Calculated band gaps for crystals of space group R3

Calculated band gaps are given for 12 crystals of space group R3. The calculations were done with LDA in GPAW. For the structures, an earlier relaxation with PBE was used. The mean atomic mass is not a result of the calculations. It follows from the formula.

```
crystal     mean atomic mass (u)  band gap (eV)
GaIn3S6                    60.65          0.000
LaRuBi2O6                  75.39          0.000
Zn2GePbO6                  50.66          0.160
Li2NbBiO6                  41.18          1.438
Li2TiMoO6                  25.37          2.559
Li2NbAsO6                  27.77          2.709
Li2NbSbO6                  32.45          2.850
Li2NbPO6                   23.38          3.075
MgZnSiGeO6                 28.64          3.294
Sc2AlInO6                  32.77          3.309
Mg2ZrGeO6                  30.85          3.946
Al3GaO6                    24.67          4.468
```

When the crystals are compared, a higher mean atomic mass is usually matched by a smaller band gap. One exception is Sc2AlInO6 compared with Li2TiMoO6: Sc2AlInO6 has the higher mean atomic mass of the two (32.77 u against 25.37 u), yet its band gap is larger (3.309 eV against 2.559 eV). Consider Li2NbPO6 3.075 eV, Li2NbAsO6 2.709 eV, Li2NbSbO6 2.850 eV, Li2NbBiO6 1.438 eV. One element is replaced by the next one down its group. The band gap does not change in one direction.